**Maximum zone-centre phonon frequency without LO shift, minimum direct gap and Debye temperature for a set of crystals that contain aluminium**

Calculations with PBEsol in the unnamed plane-wave code provided the maximum zone-centre phonon frequency without LO shift, minimum direct gap and Debye temperature of 10 crystals that contain aluminium, which are summarized in the table below.

```
crystal             max. phonon at Γ, no LO shift (cm⁻¹)  minimum direct gap (eV)  elastic Debye temperature (K)
Sc3Al2InN6 (Cm)                                   701.28                    1.182                            792
NaLiAl2O4 (C222_1)                                854.19                    4.056                            590
AlGa2InO6 (P-3m1)                                 677.07                    2.226                            544
Al5AsP4 (Imm2)                                    442.61                    1.298                            493
Al4SbAsP2 (I-42m)                                 398.07                    0.967                            400
AlGaInP3 (Imm2)                                   425.76                    1.418                            391
Al3CuP2Se2 (P-4m2)                                444.64                    0.892                            380
Al4SbAs3 (Amm2)                                   370.40                    0.713                            350
Al5Sb3P2 (R3m)                                    430.52                    0.315                            341
AlGa4Sb5 (R3m)                                    320.42                    0.147                            261
```

The Debye temperature and the minimum direct gap tend to rise together: a higher Debye temperature usually comes with a larger minimum direct gap. An exception is found in Sc3Al2InN6 and AlGa2InO6. The Debye temperature is 792 K for Sc3Al2InN6 and 544 K for AlGa2InO6, so Sc3Al2InN6 has the higher Debye temperature, while its minimum direct gap, 1.182 eV, is smaller than that of AlGa2InO6, 2.226 eV. Of all entries, AlGa4Sb5 shows the lowest Debye temperature, 261 K, and Sc3Al2InN6 the highest, 792 K. The mean Debye temperature is 532 K for the crystals outside the group of 4 that contain antimony, and 338 K within that group.